This section reports calculated bulk modulus, maximum zone-centre phonon frequency without LO shift, formation energy and mean nearest-neighbour distance for 12 crystals of space group Pmn2_1. All values come from PET-OMat-S calculations carried out in UPET.

| crystal | bulk modulus (GPa) | max. phonon at Γ, no LO shift (cm⁻¹) | formation energy (eV/atom) | mean nearest-neighbour distance (Å) |
|---|---|---|---|---|
| InNi2Bi | 93.57 | 208.2 | −0.0020 | 2.633 |
| SrHfRu2Ge2 | 68.53 | 244.2 | −0.3656 | 2.629 |
| GaPt2Sb | 125.70 | 211.0 | −0.4939 | 2.611 |
| MgAg2SiS4 | 55.25 | 507.5 | −0.6605 | 2.282 |
| TiNiSiGe | 131.96 | 359.4 | −0.3976 | 2.445 |
| NiAg2Sn | 97.66 | 174.2 | 0.0429 | 2.788 |
| ZrTiPt2Si2 | 184.03 | 404.1 | −1.0729 | 2.531 |
| ZrTaSiGe | 101.66 | 391.5 | −0.3557 | 2.655 |
| ScTaRu2Si2 | 192.92 | 407.5 | −0.7591 | 2.532 |
| GaNi2As | 129.29 | 269.0 | −0.3184 | 2.368 |
| ZrTiGe2 | 123.32 | 270.6 | −0.6853 | 2.655 |
| Fe3NiP2 | 211.11 | 452.4 | −0.4899 | 2.201 |

The formation energy ranges from −1.0729 eV/atom for ZrTiPt2Si2 up to 0.0429 eV/atom for NiAg2Sn. There is a general tendency for the maximum zone-centre phonon frequency without LO shift to be lower where the formation energy is higher, although the pattern is not strict. ZrTaSiGe and GaPt2Sb illustrate an exception: the formation energy of ZrTaSiGe (−0.3557 eV/atom) is higher than that of GaPt2Sb (−0.4939 eV/atom), but the maximum zone-centre phonon frequency without LO shift of ZrTaSiGe (391.5 cm⁻¹) is higher than that of GaPt2Sb (211.0 cm⁻¹). In the same way, although the formation energy of MgAg2SiS4 (−0.6605 eV/atom) is higher than that of ZrTiPt2Si2 (−1.0729 eV/atom), the maximum zone-centre phonon frequency without LO shift of MgAg2SiS4 (507.5 cm⁻¹) is higher than that of ZrTiPt2Si2 (404.1 cm⁻¹).